For 8 crystals of space group Immm, the minimum direct gap, density and mean nearest-neighbour distance given here were obtained from rev-vdW-DF2 calculations carried out with CP2K. Unlike the other columns, the mean atomic mass is derived from the formula rather than calculated.

| crystal | minimum direct gap (eV) | density (g/cm³) | mean nearest-neighbour distance (Å) | mean atomic mass (u) |
|---|---|---|---|---|
| Li2NiO2 | 1.1 | 3.7 | 1.9154 | 20.9 |
| YAl2N3 | 1.9 | 4.7 | 2.0789 | 30.8 |
| YGa2N3 | 0.7 | 6.5 | 2.1515 | 45.1 |
| Li2PtO2 | 1.9 | 7.4 | 1.9731 | 48.2 |
| Na2PtO2 | 2.0 | 6.6 | 2.1698 | 54.6 |
| Sr2PdO3 | 0.5 | 6.0 | 2.1822 | 54.9 |
| YIn2N3 | 0.4 | 7.3 | 2.3547 | 60.1 |
| Hf3PbO8 | 1.1 | 9.4 | 2.0827 | 72.6 |

Among the entries, YIn2N3 has the largest mean nearest-neighbour distance at 2.3547 Å, while Li2NiO2 has the smallest, at 1.9154 Å. The mean nearest-neighbour distance and the mean atomic mass tend to rise together: where the mean nearest-neighbour distance is larger, the mean atomic mass is mostly higher too. This is not without exceptions. Na2PtO2, whose mean nearest-neighbour distance of 2.1698 Å is larger than that of Hf3PbO8 (2.0827 Å), has a mean atomic mass of 54.6 u, which is lower than the 72.6 u of Hf3PbO8. In the series YAl2N3 2.0789 Å, YGa2N3 2.1515 Å, YIn2N3 2.3547 Å, each step down the group brings an increase in the mean nearest-neighbour distance. Although the mean nearest-neighbour distance of YAl2N3 (2.0789 Å) is almost equal to that of Hf3PbO8 (2.0827 Å), their mean atomic masses differ markedly, at 30.8 u and 72.6 u.